This table covers 9 crystals that contain scandium. For each, the elastic constant C11, mean nearest-neighbour distance, longitudinal speed of sound and Young's modulus were computed with SevenNet-0. SevenNet was used.

| crystal | structure | C11 (GPa) | mean nearest-neighbour distance (Å) | longitudinal speed of sound (km/s) | Young's modulus (GPa) |
|---|---|---|---|---|---|
| Sc3In2N5 | I4/mmm | 333.44 | 2.271 | 7.4 | 256.7 |
| NaScF4 | R-3m | 114.10 | 2.153 | 5.6 | 72.8 |
| ScTaCo2 | P4/mmm | 170.41 | 2.634 | 4.5 | 88.5 |
| Y2ScBiO6 | R3 | 226.12 | 2.195 | 5.8 | 128.0 |
| MgSc2N2F2 | F-43m | 126.17 | 2.082 | 6.6 | 81.5 |
| Lu5Sc3Te | P-62m | 82.00 | 3.154 | 3.1 | 37.4 |
| ScAs | rock salt | 134.14 | 2.747 | 5.0 | 80.7 |
| ScTlS2 | P6_3/mmc | 66.30 | 2.761 | 3.4 | 45.4 |
| ScPt | CsCl type | 132.82 | 2.865 | 3.6 | 24.6 |

Crystals with a higher Young's modulus mostly have a higher longitudinal speed of sound as well. This is a tendency, not a strict rule. One exception is ScTaCo2 compared with NaScF4: ScTaCo2 has the higher Young's modulus of the two (88.5 GPa against 72.8 GPa), yet its longitudinal speed of sound is lower (4.5 km/s against 5.6 km/s).